I calculated the bulk modulus and minimum direct gap of 8 elemental crystals with PBEsol. The program used was the unnamed code. The results are collected in the table.

```
crystal  structure  bulk modulus (GPa)  minimum direct gap (eV)
S           P3_121               11.76                     2.18
Se          P3_121               28.41                     0.44
Si            Cmcm               81.59                     0.49
Si         diamond               93.77                     2.52
Si        P6_3/mmc               93.86                     0.97
C           I4/mmm              416.89                     4.53
C          diamond              450.25                     5.57
C         P6_3/mmc              450.45                     4.93
```

Of all crystals in the table, C (P6_3/mmc) has the highest bulk modulus, at 450.45 GPa. S has the lowest bulk modulus, at 11.76 GPa. The columns for bulk modulus and minimum direct gap show a trend. The minimum direct gap mostly increases as the bulk modulus increases.

The trend does not hold for Si (Cmcm) and S. Si (Cmcm) has a bulk modulus of 81.59 GPa, while S has 11.76 GPa. However, Si (Cmcm) has a minimum direct gap of 0.49 eV, which is smaller than the 2.18 eV of S. I split the table into two groups. The 3 crystals that contain carbon have a mean bulk modulus of 439.20 GPa. For the rest, the mean is 61.88 GPa.